### Films that contain silicon, calculated ionisation energy, electron affinity and band gap

The ionisation energy, electron affinity and band gap below were calculated for 12 films that contain silicon with PBEsol, using GPAW. Before these calculations, each structure was relaxed with LDA.

| crystal | crystal structure | film | ionisation energy (eV) | electron affinity (eV) | band gap (eV) |
|---|---|---|---|---|---|
| Si15P2N18(0001) | – | 7 Å, P at the surface | 5.62 | 4.297 | 1.327 |
| Si2N2O(010) | Cmc2_1 | 11.0 Å | 6.36 | 3.106 | 3.255 |
| Si15As2N18(0001) | – | 7 Å, As at the surface | 5.17 | 3.948 | 1.221 |
| Si3N4(0001) | – | 7 Å, N at the surface | 5.56 | 3.787 | 1.770 |
| Si2GeC(100) | Pmn2_1 | 8.4 Å | 4.78 | 4.447 | 0.331 |
| SiSn(0001) | R-3m | 13.7 Å, H-capped | 4.54 | 3.958 | 0.580 |
| Si15Sb2N18(0001) | – | 7 Å, Sb at the surface | 5.07 | 3.554 | 1.513 |
| Si2GeN4(010) | P2_1/m | 5.9 Å | 5.99 | 4.332 | 1.659 |
| SiSe2O6(010) | P2_1/c | 6.5 Å | 7.01 | 4.479 | 2.528 |
| SiO2(001) | P4_32_12 | 15.5 Å | 7.90 | 3.985 | 3.913 |
| HfSiC2(11-20) | P3m1 | 10.0 Å | 3.80 | 2.454 | 1.347 |
| SiS2(110) | I-42d | 13.3 Å | 6.37 | 3.994 | 2.377 |

Of all entries, SiO2(001) has the largest band gap (3.913 eV) and Si2GeC(100) the smallest (0.331 eV). The ionisation energy is mostly higher where the band gap is larger. Compare Si15Sb2N18(0001) with Si15P2N18(0001). With 1.513 eV, Si15Sb2N18(0001) has the larger band gap (against 1.327 eV), yet its ionisation energy of 5.07 eV is lower than the 5.62 eV of Si15P2N18(0001). HfSiC2(11-20) and Si15As2N18(0001) are another exception. HfSiC2(11-20) has the larger band gap (1.347 eV against 1.221 eV), yet its ionisation energy is lower than that of Si15As2N18(0001) (3.80 eV against 5.17 eV).